Below are ionisation energy, band gap, in-plane Young's modulus and mean nearest-neighbour distance for 9 single layers. Every value is a calculated result. The calculations used PBE+D3(BJ) and were run in CP2K.

| crystal | ionisation energy (eV) | band gap (eV) | in-plane Young's modulus (N/m) | mean nearest-neighbour distance (Å) |
|---|---|---|---|---|
| BP | 5.315 | 0.89 | 139.30 | 1.8476 |
| GeC | 4.868 | 2.10 | 141.77 | 1.8712 |
| Ge3SnC4 | 4.777 | 2.07 | 127.74 | 1.8975 |
| SbI3 | 6.028 | 2.23 | 14.73 | 3.0656 |
| Bi2Se3 | 6.091 | 0.91 | 65.41 | 2.9141 |
| GeSn3C4 | 4.633 | 1.40 | 107.47 | 1.9701 |
| GeSnC2 | 4.700 | 1.79 | 116.64 | 1.9205 |
| SnC | 4.575 | 1.22 | 99.75 | 2.0766 |
| BAs | 5.007 | 0.76 | 117.66 | 1.9524 |

No clear tendency links the mean nearest-neighbour distance to the ionisation energy in these data. Consider the 5 crystals that contain carbon. Their ionisation energy averages 4.711 eV. The remaining crystals average 5.610 eV.